The table lists the work function and maximum atomic spin moment of 8 films with (110) faces that contain palladium. All values were calculated with PBEsol in VASP 6.6.1.

```
crystal         crystal structure                     film  work function (eV)  max. spin moment of an atom (μB)
LiMnPd2(110)              Heusler                    8.5 Å                 4.2                             4.031
MnFeNiPd(110)                Pmm2                    4.3 Å                 4.7                             3.779
MnCoNiPd(110)                Pmm2                    4.2 Å                 4.9                             3.703
FePd(110)                  P4/mmm                    5.7 Å                 4.8                             3.164
Fe2PdPt(110)                 Pmmm                    6.5 Å                 5.0                             3.012
Fe3Co5Pd2(110)                  –  10 Å, Pd at the surface                 5.1                             2.672
Co3Pd2(110)                I4/mmm                    7.4 Å                 4.9                             2.048
NiPd(110)                  P4/mmm                    3.8 Å                 5.1                             0.887
```

Where the maximum atomic spin moment is larger, the work function is mostly smaller. Fe2PdPt(110) does not fit this pattern when set beside Co3Pd2(110). Its maximum atomic spin moment is larger, 3.012 μB against 2.048 μB. Its work function is larger, 5.0 eV against 4.9 eV.